For this exercise, the minimum direct gaps of 6 crystals that contain tellurium were calculated with BLYP, using VASP, and collected in the table below. Before these calculations, the crystal structures had been relaxed with PBEsol. Unlike the other columns, the mean atomic mass was not calculated but taken from the chemical formula.

\begin{tabular}{lrr}
\hline
crystal & minimum direct gap (eV) & mean atomic mass (u) \\
\hline
CaTeO3 (P2\_1/m) & 2.94 & 43.14 \\
SrTeO3 (P2\_1/m) & 1.86 & 52.64 \\
BaTeO3 (P2\_1/m) & 2.77 & 62.59 \\
PbTeO3 (P2\_1/m) & 2.37 & 76.56 \\
K2Te3 (Pnma) & 0.90 & 92.20 \\
GeTe (R3m) & 0.53 & 100.11 \\
\hline
\end{tabular}

At one end of the range stood CaTeO3, with a minimum direct gap of 2.94 eV, the largest minimum direct gap in the table. At the other end stood GeTe, with 0.53 eV. The table showed a tendency for the mean atomic mass to be lower in crystals whose minimum direct gap was larger. One exception was BaTeO3. Its minimum direct gap of 2.77 eV was larger than the 1.86 eV of SrTeO3, but its mean atomic mass of 62.59 u was higher than the 52.64 u of SrTeO3. With only one element exchanged for its heavier group partner at each step, the minimum direct gap did not move consistently: CaTeO3 2.94 eV, SrTeO3 1.86 eV, BaTeO3 2.77 eV.